For 6 crystals of space group P4_2/nmc, I calculated the minimum optical phonon frequency, formation energy, density and maximum zone-centre phonon frequency without LO shift with PBEsol as implemented in GPAW 26.7.0. The results are collected in the following table.

```
crystal  min. optical phonon at Γ (cm⁻¹)  formation energy (eV/atom)  density (g/cm³)  max. phonon at Γ, no LO shift (cm⁻¹)
NaAlH4                            -369.5                      -0.073            1.185                               1768.53
ZrS2                               -45.7                      -1.424            4.303                                368.74
TiO2                              -102.0                      -2.995            4.569                                673.99
ZrSe2                              -43.5                      -1.109            5.942                                229.63
ZrO2                               118.0                      -3.530            6.195                                641.74
HfO2                               104.5                      -3.519           10.665                                668.50
```

- In this set, the formation energy is highest for NaAlH4 and lowest for ZrO2.
- The formation energy and the density mostly move in opposite directions in this table: a higher formation energy usually goes with a lower density.
- This does not hold for ZrSe2 and ZrS2. Although the formation energy of ZrSe2 is higher (-1.109 eV/atom compared with -1.424 eV/atom), its density of 5.942 g/cm³ is higher than the 4.303 g/cm³ of ZrS2.
- The formation energy of ZrO2 (-3.530 eV/atom) is close to that of HfO2 (-3.519 eV/atom), whereas the density is 6.195 g/cm³ for ZrO2 and 10.665 g/cm³ for HfO2.
- Of the crystals in the table, 3 contain oxygen. Their mean formation energy is -3.348 eV/atom, while that of the others is -0.869 eV/atom.
- The formation energy increases monotonically along ZrO2 -3.530 eV/atom, ZrS2 -1.424 eV/atom, ZrSe2 -1.109 eV/atom, where only one element changes down a group.

Negative entries in the phonon table stand for imaginary frequencies. Where one appears, I take it to mean that the structure is not stable as given.